# Results for crystals of space group Cmmm that contain platinum: shear modulus, volume per atom, bulk modulus and density

Calculations with PBEsol in the unnamed plane-wave code yield the shear modulus, volume per atom, bulk modulus and density for 6 crystals of space group Cmmm that contain platinum. These values make up the table.

| crystal | shear modulus (GPa) | volume per atom (Å³) | bulk modulus (GPa) | density (g/cm³) |
|---|---|---|---|---|
| Al3Pt5 | 83.5 | 14.418 | 225.8 | 15.208 |
| Al3PtRu2 | 122.1 | 13.393 | 218.4 | 9.881 |
| Al4Ni3Pt | 70.3 | 12.384 | 180.5 | 8.030 |
| TaNbAl10Pt4 | 65.2 | 15.129 | 149.3 | 9.083 |
| Al14NiPt | 51.9 | 15.220 | 104.5 | 4.306 |
| Cs2PtI2Cl2 | 5.8 | 39.721 | 9.2 | 4.692 |

On the whole, the crystals with the higher bulk modulus are also those with the higher shear modulus. The tendency does not hold for Al3Pt5 and Al3PtRu2. Although the bulk modulus is higher for Al3Pt5, at 225.8 GPa compared with 218.4 GPa, its shear modulus of 83.5 GPa is lower than the 122.1 GPa of Al3PtRu2.